Table of electron affinity, ionisation energy and minimum direct gap for films that contain selenium

VASP calculations at the HSEsol level gave the electron affinity, ionisation energy and minimum direct gap of the 9 films that contain selenium listed here. Before these calculations, each structure was relaxed with LDA.

<table>
<tr><th>crystal</th><th>crystal structure</th><th>film</th><th>electron affinity (eV)</th><th>ionisation energy (eV)</th><th>minimum direct gap (eV)</th></tr>
<tr><td>MgSnSeS(11-20)</td><td>R3m</td><td>3.9 Å</td><td>2.718</td><td>5.709</td><td>3.2</td></tr>
<tr><td>Cd2TeSe(11-20)</td><td>P3m1</td><td>6.6 Å</td><td>3.586</td><td>6.155</td><td>2.6</td></tr>
<tr><td>CdHgSeS(11-20)</td><td>R3m</td><td>6.3 Å</td><td>4.035</td><td>6.094</td><td>2.1</td></tr>
<tr><td>CdSe(10-10)</td><td>wurtzite</td><td>11.1 Å</td><td>4.176</td><td>6.223</td><td>2.0</td></tr>
<tr><td>Fe3Se2S4(001)</td><td>–</td><td>8 Å, Se at the surface</td><td>3.972</td><td>5.838</td><td>2.0</td></tr>
<tr><td>Hg2TeSe(11-20)</td><td>P3m1</td><td>6.6 Å</td><td>4.019</td><td>5.787</td><td>1.8</td></tr>
<tr><td>TlBiTeSe(11-20)</td><td>R3m</td><td>8.7 Å</td><td>3.674</td><td>4.898</td><td>1.4</td></tr>
<tr><td>Sc2GeTe3Se(010)</td><td>Imm2</td><td>8.6 Å</td><td>3.925</td><td>4.670</td><td>1.1</td></tr>
<tr><td>NaNbSeS(11-20)</td><td>P-6m2</td><td>8.5 Å</td><td>3.584</td><td>4.051</td><td>0.6</td></tr>
</table>

As a rule, a larger minimum direct gap goes with a higher ionisation energy in this table. MgSnSeS(11-20) runs against this: its minimum direct gap is larger than that of CdSe(10-10) (3.2 eV against 2.0 eV), but its ionisation energy is lower (5.709 eV against 6.223 eV).